Table of formation energy and volume per atom for crystals of space group R3m

For 9 crystals of space group R3m, the formation energy and volume per atom below were calculated with PBE using VASP 6.6.1.

| crystal | formation energy (eV/atom) | volume per atom (Å³) |
|---|---|---|
| Cd2TeS | −0.50 | 30.95 |
| Zn5Cd2Te6S | −0.45 | 29.98 |
| ScMn4Ni5Sn5 | −0.17 | 17.46 |
| AlIn4Sb3As2 | −0.15 | 32.44 |
| NiSnAs2 | −0.02 | 23.50 |
| Ga7BiAs3N3 | 0.00 | 19.29 |
| B4As2PN | 0.03 | 11.49 |
| InBAs2 | 0.26 | 21.31 |
| NdYCr6 | 0.39 | 16.18 |

The formation energy is highest for NdYCr6 and lowest for Cd2TeS, at 0.39 eV/atom and −0.50 eV/atom. A higher formation energy tends to go with a smaller volume per atom. AlIn4Sb3As2 is an exception: its formation energy is higher than that of Zn5Cd2Te6S (−0.15 eV/atom against −0.45 eV/atom), yet its volume per atom is larger (32.44 Å³ against 29.98 Å³).